This memo collects calculated surface energy and band gap for 11 films with (11-20) faces. The calculations were run with PBEsol in GPAW.

```
crystal,crystal structure,film,surface energy (J/m²),band gap (eV)
Cu2AsCl(11-20),P3m1,10.0 Å,0.1,0.000
K4HgP2(11-20),R-3m,8.4 Å,0.3,0.411
ZrCu2WO6(11-20),R-3,7.8 Å,1.0,0.980
AlInO3(11-20),R3c,7.7 Å,1.4,1.791
TaNb3N4(11-20),P-6m2,5.9 Å,2.9,0.000
InCuAg2(11-20),P3m1,7.4 Å,0.7,0.000
ZrHfSe4(11-20),R-3m,5.0 Å,0.0,0.000
ZrWC2(11-20),P-6m2,7.7 Å,3.6,0.000
YSi2(11-20),P6/mmm,8.1 Å,0.8,0.000
In2PN(11-20),P3m1,9.5 Å,0.5,0.320
Ti2O(11-20),CdI2 type,5.9 Å,2.4,0.000
```

No consistent pattern links the surface energy to the band gap here. The highest surface energy in the table belongs to ZrWC2(11-20) (3.6 J/m²), and the lowest belongs to ZrHfSe4(11-20) (0.0 J/m²).